## Calculated mean nearest-neighbour distance and minimum direct gap of crystals of space group R3

Using VASP, the mean nearest-neighbour distance and minimum direct gap were calculated at the PBE level for 9 crystals of space group R3, and the values are summarised in the following table.

<table>
<tr><th>crystal</th><th>mean nearest-neighbour distance (Å)</th><th>minimum direct gap (eV)</th></tr>
<tr><td>LaYCr2O6</td><td>2.048</td><td>1.509</td></tr>
<tr><td>KNaBi2O6</td><td>2.218</td><td>1.232</td></tr>
<tr><td>Sc3GaO6</td><td>2.029</td><td>4.314</td></tr>
<tr><td>LuAlBi2O6</td><td>2.016</td><td>3.150</td></tr>
<tr><td>GaIn2BiO6</td><td>2.101</td><td>2.393</td></tr>
<tr><td>Sc3InO6</td><td>2.087</td><td>3.829</td></tr>
<tr><td>Na3AsH6O7</td><td>1.451</td><td>4.002</td></tr>
<tr><td>La2ScAlO6</td><td>2.070</td><td>4.127</td></tr>
<tr><td>Cu5AuCl6</td><td>2.330</td><td>0.250</td></tr>
</table>

Values of the minimum direct gap range from 0.250 eV for Cu5AuCl6 to 4.314 eV for Sc3GaO6. Crystals with a larger minimum direct gap generally have a smaller mean nearest-neighbour distance. La2ScAlO6 and LuAlBi2O6 depart from this pattern: with 4.127 eV against 3.150 eV, La2ScAlO6 has the larger minimum direct gap, yet its mean nearest-neighbour distance of 2.070 Å is larger than the 2.016 Å found for LuAlBi2O6. Sc3GaO6 also departs from the trend when compared with Na3AsH6O7, as it combines a larger minimum direct gap (4.314 eV versus 4.002 eV) with a larger mean nearest-neighbour distance (2.029 Å versus 1.451 Å). The 3 crystals that contain scandium have a mean minimum direct gap of 4.090 eV, compared with 2.089 eV for the remainder.